## Point defects in crystals that contain aluminium and their maximum gap near the Fermi level and substitution energy

For 10 point defects in crystals that contain aluminium, the maximum gap near the Fermi level and substitution energy given below were obtained from r2SCAN calculations carried out in VASP.

```json
[
  {"crystal": "Sc4AlN5", "crystal structure": "I4/m", "defect": "Ti-doped, cell of 30 atoms", "max. gap near the Fermi level (eV)": 0.6, "substitution energy (eV)": 0.427},
  {"crystal": "Al3In4Sb7", "crystal structure": "Cm", "defect": "Bi-doped, cell of 42 atoms", "max. gap near the Fermi level (eV)": 0.7, "substitution energy (eV)": 0.427},
  {"crystal": "Al2GaSb3", "crystal structure": "I-4m2", "defect": "Si-doped, cell of 30 atoms", "max. gap near the Fermi level (eV)": 1.0, "substitution energy (eV)": 1.303},
  {"crystal": "AlGa3P4", "crystal structure": "P-43m", "defect": "Si-doped, cell of 32 atoms", "max. gap near the Fermi level (eV)": 1.8, "substitution energy (eV)": 1.720},
  {"crystal": "AlAgTe2", "crystal structure": "I-42d", "defect": "Pb-doped, cell of 32 atoms", "max. gap near the Fermi level (eV)": 1.2, "substitution energy (eV)": 1.832},
  {"crystal": "Ga3AlAs4", "crystal structure": "P3m1", "defect": "C-doped, cell of 32 atoms", "max. gap near the Fermi level (eV)": 0.8, "substitution energy (eV)": 2.911},
  {"crystal": "AlAgO2", "crystal structure": "R-3m", "defect": "Ga-doped, cell of 28 atoms", "max. gap near the Fermi level (eV)": 1.8, "substitution energy (eV)": 3.209},
  {"crystal": "Sr2TaAlO6", "crystal structure": "Fm-3m", "defect": "Ga-doped, cell of 40 atoms", "max. gap near the Fermi level (eV)": 4.2, "substitution energy (eV)": 3.407},
  {"crystal": "GaAl3N4", "crystal structure": "Pm", "defect": "C-doped, cell of 32 atoms", "max. gap near the Fermi level (eV)": 3.0, "substitution energy (eV)": 4.504},
  {"crystal": "NbAlO4", "crystal structure": "Pbcn", "defect": "Cl-doped, cell of 48 atoms", "max. gap near the Fermi level (eV)": 3.2, "substitution energy (eV)": 4.607}
]
```

The 3 crystals that contain oxygen have a mean substitution energy of 3.741 eV, compared with 1.875 eV for the others. A larger maximum gap near the Fermi level is, for most entries, accompanied by a higher substitution energy. Si-doped AlGa3P4 and C-doped Ga3AlAs4 run counter to this tendency. With 1.8 eV, Si-doped AlGa3P4 has a larger maximum gap near the Fermi level than C-doped Ga3AlAs4 with 0.8 eV, but a lower substitution energy: 1.720 eV compared with 2.911 eV. All defects considered are neutral. Their energies are given for exchange of atoms with the pure elements.